# A comparison of density of states near the Fermi level and Fermi velocity across crystals that contain silicon

This table summarises the density of states near the Fermi level and Fermi velocity of 8 crystals that contain silicon. The values are not measured but were calculated with PBEsol in SIESTA. The structures used here are those obtained from a previous relaxation with r2SCAN. Of the quantities listed, only the mean atomic mass is independent of the calculations, since it is fixed by the formula.

```
crystal           DOS within 0.2 eV of the Fermi level (states/eV per atom)  mean Fermi velocity (×10⁵ m/s)  mean atomic mass (u)
V2SiC (R-3m)                                                           0.99                           2.825                 35.49
NbVSi2 (R-3m)                                                          0.83                           3.748                 50.00
NbMoSi2 (R-3m)                                                         0.89                           3.924                 61.26
NbWSi2 (R-3m)                                                          0.75                           4.753                 83.23
NiSi2 (fluorite)                                                       0.29                           6.658                 38.29
PtSi (NiAs type)                                                       0.36                           8.733                111.58
PtSi (wurtzite)                                                        0.30                           9.818                111.58
Au3Si (Fm-3m)                                                          0.18                          11.798                154.75
```

A higher density of states near the Fermi level is, for the most part, accompanied by a lower Fermi velocity. NbMoSi2 departs from this trend. Its density of states near the Fermi level is higher than that of NbVSi2 (0.89 states/eV per atom against 0.83 states/eV per atom), yet its Fermi velocity is higher (3.924 ×10⁵ m/s against 3.748 ×10⁵ m/s).